## Point defects in crystals that contain indium compared by gap between filled and empty levels, defect formation energy and maximum shift of a host atom

Using the unnamed code with r2SCAN+D4, gap between filled and empty levels, defect formation energy and maximum shift of a host atom were calculated for 12 point defects in crystals that contain indium. The table gives the results.

| crystal | crystal structure | defect | gap between filled and empty levels (eV) | defect formation energy (eV) | max. shift of a host atom (Å) |
|---|---|---|---|---|---|
| In4TeSe2S | P3m1 | Se-on-S antisite (site 1 of 2), cell of 48 atoms | 0.649 | 0.1 | 0.06 |
| InCuSe2 | P-4m2 | O interstitial, cell of 33 atoms | 0.104 | -0.1 | 0.48 |
| In4AsPO10 | P1 | O vacancy (site 6 of 10), cell of 31 atoms | 2.369 | 4.7 | 0.39 |
| Ga4In3As2P5 | Cm | As-on-Ga antisite (site 2 of 4), cell of 28 atoms | 0.401 | 2.5 | 0.19 |
| GaInN2 | R3m | N vacancy (next to 3 Ga and 1 In), cell of 27 atoms | 0.000 | 3.0 | 0.34 |
| Ga3In2P3S3 | Pmm2 | S interstitial, cell of 34 atoms | 1.754 | 0.6 | 1.37 |
| GaIn3TeSe3 | P3m1 | Se interstitial, cell of 33 atoms | 0.787 | 1.6 | 1.11 |
| Ga3InS4 | P3m1 | S vacancy (site 4 of 4), cell of 31 atoms | 1.032 | 2.1 | 0.23 |
| GaInP2 | P3m1 | P-on-In antisite, cell of 36 atoms | 0.255 | 2.1 | 0.25 |
| In5BN6 | Cm | In interstitial, cell of 37 atoms | 0.000 | 4.0 | 2.16 |
| AgInTe2 | P-4m2 | Ag vacancy, cell of 31 atoms | 0.000 | 0.5 | 0.24 |
| InAs | zinc blende | As vacancy, cell of 31 atoms | 0.000 | 2.3 | 0.29 |

At 4.7 eV, the defect formation energy of the O vacancy in In4AsPO10 is the highest in the set, while the O interstitial in InCuSe2 sits at the bottom with -0.1 eV. Within this set, the maximum shift of a host atom cannot be read off from the defect formation energy. Splitting the table, the 3 crystals that contain selenium give a mean defect formation energy of 0.5 eV, and the remaining ones 2.4 eV. All defects here are neutral, and energies refer to atoms exchanged with the pure elements.